Debye temperature, mean nearest-neighbour distance and elastic constant C11 of crystals of three elements

These 6 crystals of three elements are listed with their Debye temperature, mean nearest-neighbour distance and elastic constant C11, which we calculated with PBEsol in Quantum ESPRESSO 7.5.

| crystal | structure | elastic Debye temperature (K) | mean nearest-neighbour distance (Å) | C11 (GPa) |
|---|---|---|---|---|
| Mg3CuO4 | Pm-3m | 766.29 | 2.10 | 291.1 |
| Zr2N2O | I4/mmm | 389.47 | 2.03 | 189.8 |
| Sr2ZnN2 | I4/mmm | 350.36 | 2.10 | 127.5 |
| Hf3PbB | Pm-3m | 291.29 | 2.47 | 263.7 |
| Na2PtH4 | I4/mmm | 242.78 | 1.89 | 51.7 |
| K2PtH6 | Fm-3m | 222.40 | 1.92 | 30.3 |

The largest mean nearest-neighbour distance belongs to Hf3PbB, at 2.47 Å, and the smallest mean nearest-neighbour distance to Na2PtH4, at 1.89 Å. On the whole, the crystals with a larger mean nearest-neighbour distance are also the ones with a higher elastic constant C11. Compare Sr2ZnN2 and Zr2N2O. The mean nearest-neighbour distance of Sr2ZnN2 is larger (2.10 Å against 2.03 Å), but its elastic constant C11 is lower (127.5 GPa against 189.8 GPa).